This table holds calculated values of the distance to the site's neighbours and substitution energy for 6 point defects in crystals that contain tungsten. The calculations were done in the unnamed plane-wave code at the rVV10 level.

```json
[
  {"crystal": "WMoTe4", "crystal structure": "P-6m2", "defect": "Sb-doped, cell of 24 atoms", "mean distance to neighbours (Å)": 2.80, "substitution energy (eV)": 1.11},
  {"crystal": "WTe2", "crystal structure": "P6_3/mmc", "defect": "Sn-doped, cell of 24 atoms", "mean distance to neighbours (Å)": 2.91, "substitution energy (eV)": 1.98},
  {"crystal": "W2N3", "crystal structure": "P6_3/mmc", "defect": "B-doped, cell of 40 atoms", "mean distance to neighbours (Å)": 1.55, "substitution energy (eV)": -3.73},
  {"crystal": "WMoTe2S2", "crystal structure": "P3m1", "defect": "V-doped, cell of 24 atoms", "mean distance to neighbours (Å)": 2.56, "substitution energy (eV)": -0.61},
  {"crystal": "WS2", "crystal structure": "P6_3/mmc", "defect": "Zr-doped, cell of 24 atoms", "mean distance to neighbours (Å)": 2.53, "substitution energy (eV)": -0.71},
  {"crystal": "NbWTeSe3", "crystal structure": "P3m1", "defect": "Ta-doped, cell of 24 atoms", "mean distance to neighbours (Å)": 2.63, "substitution energy (eV)": -1.02}
]
```

The largest distance to the site's neighbours in the table belongs to Sn-doped WTe2 (2.91 Å). The smallest distance to the site's neighbours belongs to B-doped W2N3 (1.55 Å). Crystals with a higher substitution energy mostly have a larger distance to the site's neighbours as well, although this is a tendency rather than a strict rule. Compare V-doped WMoTe2S2 with Ta-doped NbWTeSe3. Although the substitution energy of V-doped WMoTe2S2 (−0.61 eV) is higher than that of Ta-doped NbWTeSe3 (−1.02 eV), the distance to the site's neighbours of V-doped WMoTe2S2 (2.56 Å) is smaller than that of Ta-doped NbWTeSe3 (2.63 Å). The defects are neutral, and their energies refer to atoms exchanged with the pure elements.